The table below lists the formation energy, density and lattice parameter a of 17 crystals of space group Immm that contain palladium, calculated at the PET-OMat-S level with UPET 0.3.1. The column of mean atomic masses is derived from the formulas and is not a result of the calculations.

```json
[
  {"crystal": "PdPt2", "mean atomic mass (u)": 165.53, "formation energy (eV/atom)": -0.0330, "density (g/cm³)": 17.772, "a (Å)": 2.80},
  {"crystal": "Pd3Ir2", "mean atomic mass (u)": 140.74, "formation energy (eV/atom)": 0.1406, "density (g/cm³)": 15.701, "a (Å)": 2.76},
  {"crystal": "Pd2Pt", "mean atomic mass (u)": 135.97, "formation energy (eV/atom)": -0.0340, "density (g/cm³)": 14.715, "a (Å)": 2.78},
  {"crystal": "PdW2B2", "mean atomic mass (u)": 99.14, "formation energy (eV/atom)": -0.1752, "density (g/cm³)": 14.309, "a (Å)": 3.26},
  {"crystal": "Pd2Pt4Si2Ge", "mean atomic mass (u)": 124.66, "formation energy (eV/atom)": -0.6129, "density (g/cm³)": 12.812, "a (Å)": 3.96},
  {"crystal": "Ni3Pd2", "mean atomic mass (u)": 77.78, "formation energy (eV/atom)": 0.0343, "density (g/cm³)": 10.142, "a (Å)": 2.67},
  {"crystal": "Ni2Pd", "mean atomic mass (u)": 74.60, "formation energy (eV/atom)": 0.0304, "density (g/cm³)": 9.986, "a (Å)": 2.65},
  {"crystal": "Co2Pd", "mean atomic mass (u)": 74.76, "formation energy (eV/atom)": 0.0607, "density (g/cm³)": 9.911, "a (Å)": 2.64},
  {"crystal": "Ni4Pd", "mean atomic mass (u)": 68.24, "formation energy (eV/atom)": 0.0284, "density (g/cm³)": 9.631, "a (Å)": 2.59},
  {"crystal": "Co4Pd", "mean atomic mass (u)": 68.43, "formation energy (eV/atom)": 0.0428, "density (g/cm³)": 9.578, "a (Å)": 2.58},
  {"crystal": "Ni6Pd", "mean atomic mass (u)": 65.51, "formation energy (eV/atom)": 0.0231, "density (g/cm³)": 9.469, "a (Å)": 2.56},
  {"crystal": "NiCuPd2Sn2", "mean atomic mass (u)": 95.42, "formation energy (eV/atom)": -0.2688, "density (g/cm³)": 9.452, "a (Å)": 3.78},
  {"crystal": "In2Pd", "mean atomic mass (u)": 112.02, "formation energy (eV/atom)": -0.2722, "density (g/cm³)": 9.097, "a (Å)": 3.70},
  {"crystal": "CoPd2Si6", "mean atomic mass (u)": 48.92, "formation energy (eV/atom)": -0.2973, "density (g/cm³)": 5.437, "a (Å)": 3.86},
  {"crystal": "Co2Pd3Si10", "mean atomic mass (u)": 47.87, "formation energy (eV/atom)": -0.3065, "density (g/cm³)": 5.394, "a (Å)": 3.89},
  {"crystal": "Co2NiPd2Si10", "mean atomic mass (u)": 44.68, "formation energy (eV/atom)": -0.3424, "density (g/cm³)": 5.249, "a (Å)": 3.85},
  {"crystal": "Ni4PdSi10", "mean atomic mass (u)": 41.47, "formation energy (eV/atom)": -0.3139, "density (g/cm³)": 4.952, "a (Å)": 3.87}
]
```

- Across the table, the lattice parameter a generally runs opposite to the formation energy: where the formation energy is higher, the lattice parameter a is usually smaller.
- For Pd3Ir2 and Ni6Pd the tendency does not hold. With 0.1406 eV/atom, the formation energy of Pd3Ir2 is higher than the 0.0231 eV/atom of Ni6Pd, yet its lattice parameter a, 2.76 Å, is larger than 2.56 Å.
- Among the crystals in the table, Pd2Pt4Si2Ge has the largest lattice parameter a (3.96 Å), whereas Ni6Pd has the smallest (2.56 Å).
- Averaged over the 5 crystals that contain silicon, the lattice parameter a is 3.89 Å, compared with 2.90 Å for the others.